Crystals that contain molybdenum: net spin moments per atom

The table holds calculated net spin moments per atom. It covers 6 crystals that contain molybdenum. The method is r2SCAN, and the program is the unnamed code. Before these calculations, all structures had been relaxed with PBE+D3(BJ). The mean atomic mass is derived from the formula, not from the calculations.

| crystal | structure | net moment per atom (μB) | mean atomic mass (u) |
|---|---|---|---|
| ReMoSe2S2 | P-6m2 | 0.124 | 84.04 |
| VMoTeS3 | P3m1 | 0.150 | 61.78 |
| ReMo3S8 | P-6m2 | 0.069 | 60.88 |
| VMoS4 | P-6m2 | 0.156 | 45.86 |
| VMoS4 | P-3m1 | 0.154 | 45.86 |
| Cr2MoS6 | C2/m | 0.355 | 43.59 |

A larger net spin moment per atom tends to go with a lower mean atomic mass. ReMoSe2S2 and ReMo3S8 run against this tendency. The net spin moment per atom of ReMoSe2S2 is larger, at 0.124 μB against 0.069 μB. Yet its mean atomic mass is higher, at 84.04 u against 60.88 u. The net spin moment per atom ranges from 0.069 μB for ReMo3S8 to 0.355 μB for Cr2MoS6.